## Results for films that contain niobium: work function and density of states near the Fermi level

The work function and density of states near the Fermi level in this table rest on calculations with rev-vdW-DF2 in VASP and cover 9 films that contain niobium. The crystal structures come from an earlier relaxation with a different method, PBEsol.

| crystal | crystal structure | film | work function (eV) | DOS within 0.2 eV of the Fermi level (states/eV per atom) |
|---|---|---|---|---|
| TiNbSi4(110) | F222 | 8.3 Å | 4.44 | 0.48 |
| TiNbSi2(010) | Immm | 6.7 Å | 4.09 | 0.77 |
| NbW2Si6(001) | Fmmm | 20.5 Å | 4.63 | 0.40 |
| TiNb(100) | Cmmm | 4.8 Å | 3.77 | 1.50 |
| TaNbW(001) | – | 14 Å, Nb at the surface | 4.88 | 0.74 |
| TaNbRu2(100) | P2/m | 13.5 Å | 4.65 | 0.60 |
| Nb2N3(10-10) | P-3m1 | 10.4 Å | 3.74 | 0.31 |
| NbN(10-10) | NiAs type | 10.2 Å | 3.98 | 0.50 |
| Nb2Mo5B14(11-20) | – | 11 Å, Nb at the surface | 5.02 | 0.44 |

No clear pattern connects the work functions in this table with the densities of states near the Fermi level. No crystal here exceeds Nb2Mo5B14(11-20) in work function (5.02 eV), and none falls below Nb2N3(10-10) (3.74 eV). A similar work function does not mean a similar density of states near the Fermi level: TiNb(100) has 3.77 eV and 1.50 states/eV per atom, Nb2N3(10-10) has 3.74 eV and 0.31 states/eV per atom.